**Table of density and volume per atom for a set of crystals of space group Pm-3m**

This report covers 10 crystals of space group Pm-3m. Their density and volume per atom were obtained from r2SCAN calculations carried out in GPAW and are given in the following table.

| crystal | density (g/cm³) | volume per atom (Å³) |
|---|---|---|
| Ba3SrS4 | 4.06 | 32.087 |
| NaLi3I4 | 3.91 | 29.238 |
| Ca3GeO | 3.31 | 20.972 |
| Sc3InC | 4.64 | 18.743 |
| Li8SeS3 | 1.97 | 16.172 |
| Ga4C | 6.02 | 16.040 |
| YRh3B | 9.25 | 14.660 |
| Ti3AlC | 4.18 | 14.516 |
| TaNb3B4 | 8.58 | 12.173 |
| Co3InN | 9.05 | 11.217 |

At the upper end of the range, Ba3SrS4 reaches a volume per atom of 32.087 Å³. At the lower end stands Co3InN, with 11.217 Å³. Where the density is higher, the volume per atom is usually smaller. The comparison of Ba3SrS4 with Li8SeS3 runs against this tendency. Although the density of Ba3SrS4 is higher, at 4.06 g/cm³ compared with 1.97 g/cm³, its volume per atom of 32.087 Å³ is larger than the 16.172 Å³ of Li8SeS3. Its larger volume per atom notwithstanding, Ba3SrS4 is denser than Li8SeS3. The explanation lies in the mean atomic mass, which is 78.5 u for Ba3SrS4 and 19.2 u for Li8SeS3.